### Volume per atom and formation energy across crystals that contain molybdenum

This table gives volume per atom and formation energy for 8 crystals that contain molybdenum. Calculations done in GPAW at the PW91 level. Not computed: mean atomic mass. It is fixed by the formula.

```
crystal           volume per atom (Å³)  formation energy (eV/atom)  mean atomic mass (u)
WMoO6 (P4mm)                      14.4                       −2.10                 46.97
MoTeO6 (P4mm)                     13.8                       −1.35                 39.94
MoB2 (P6_3/mmc)                    9.2                       −0.43                 39.19
MoN (WC type)                     10.2                       −0.35                 54.98
TaMoC2 (P4/mmm)                   10.8                       −0.28                 75.23
WMo3 (Fm-3m)                      15.9                       −0.01                117.92
W3Mo (Fm-3m)                      16.0                       −0.01                161.87
Ga2Mo (P6_3/mmc)                  17.1                        0.30                 78.47
```

- Volume per atom runs from 9.2 Å³ for MoB2 up to 17.1 Å³ for Ga2Mo.
- Trend: higher mean atomic mass, larger volume per atom. It holds for most rows, not all.
- Compare MoN and MoTeO6. MoN has the higher mean atomic mass, 54.98 u against 39.94 u. But its volume per atom is smaller, 10.2 Å³ against 13.8 Å³.
- MoTeO6 and MoB2 barely differ in mean atomic mass (39.94 u, 39.19 u). In volume per atom they are well apart (13.8 Å³, 9.2 Å³).
- 3 crystals contain tungsten. Their mean volume per atom is 15.4 Å³. The others average 12.2 Å³.